Minimum optical phonon frequency and lattice parameter c computed for crystals of space group I-42m

We calculated the minimum optical phonon frequency and lattice parameter c of 7 crystals of space group I-42m with PET-MAD-S 1.6+D3(BJ), using UPET. The results are listed below.

```
crystal     min. optical phonon at Γ (cm⁻¹)  c (Å)
CdAg2SiTe4                               31  12.69
Zn2InCuSe4                               62  11.47
K3PS4                                   -38  11.89
AgAu2PSe4                               -34  10.88
CdAg2GeTe4                               30  12.80
CdAg2SnTe4                               26  13.03
ZnAl2Se4                                 91  11.21
```

- The minimum optical phonon frequency is highest for ZnAl2Se4, at 91 cm⁻¹, and lowest for K3PS4, at -38 cm⁻¹.
- In this table the minimum optical phonon frequency and the lattice parameter c show no clear relation.
- Down the group, the minimum optical phonon frequency falls without a break: CdAg2SiTe4 31 cm⁻¹, CdAg2GeTe4 30 cm⁻¹, CdAg2SnTe4 26 cm⁻¹.

Negative values in the phonon table mark imaginary frequencies. Such a frequency shows that the structure, as given, is not stable.